**Transverse speed of sound and maximum zone-centre phonon frequency without LO shift for a set of crystals of space group Pmm2**

Listed below are the calculated transverse speed of sound and maximum zone-centre phonon frequency without LO shift of 8 crystals of space group Pmm2. The calculations were done with PET-OMat-S in UPET.

| crystal | transverse speed of sound (km/s) | max. phonon at Γ, no LO shift (cm⁻¹) |
|---|---|---|
| Zn3Ga2Ag3 | 1.574 | 170 |
| NiCuAgSn | 1.544 | 203 |
| Sc2TiNbAg4 | 2.096 | 208 |
| AlGaInSb3 | 2.150 | 317 |
| Ti2NbAl3Co2 | 3.220 | 345 |
| Ga5InP6 | 3.268 | 370 |
| NbWSiC | 3.133 | 573 |
| B3AsP2 | 6.035 | 778 |

The highest transverse speed of sound in the table belongs to B3AsP2, with 6.035 km/s, and the lowest transverse speed of sound to NiCuAgSn, with 1.544 km/s. In most cases, a higher transverse speed of sound goes together with a higher maximum zone-centre phonon frequency without LO shift.

The trend does not hold for Zn3Ga2Ag3 and NiCuAgSn. Although Zn3Ga2Ag3 has the higher transverse speed of sound of the two (1.574 km/s against 1.544 km/s), its maximum zone-centre phonon frequency without LO shift is lower than that of NiCuAgSn (170 cm⁻¹ against 203 cm⁻¹). For the 3 crystals that contain silver, the mean transverse speed of sound comes to 1.738 km/s. The other crystals give a mean of 3.561 km/s.